The table below lists the mean nearest-neighbour distance, density of states near the Fermi level and bulk modulus of 6 crystals of space group I-4m2 that contain carbon, which I calculated with PBEsol in VASP.

```
crystal,mean nearest-neighbour distance (Å),DOS within 0.2 eV of the Fermi level (states/eV per atom),bulk modulus (GPa)
Si5C,2.1602,0.065,114
Ge5C,2.2642,0.112,87
Si2C,1.9820,0.216,156
TaSi2C3,1.9333,0.354,211
WMoC,2.0701,0.411,318
VWC,2.0053,0.660,248
```

- The lowest bulk modulus belonged to Ge5C (87 GPa) and the highest bulk modulus to WMoC (318 GPa).
- Crystals with a higher density of states near the Fermi level mostly had a higher bulk modulus as well.
- Ge5C and Si5C did not fit this. The density of states near the Fermi level of Ge5C was higher (0.112 states/eV per atom against 0.065 states/eV per atom), but its bulk modulus was lower, 87 GPa against 114 GPa.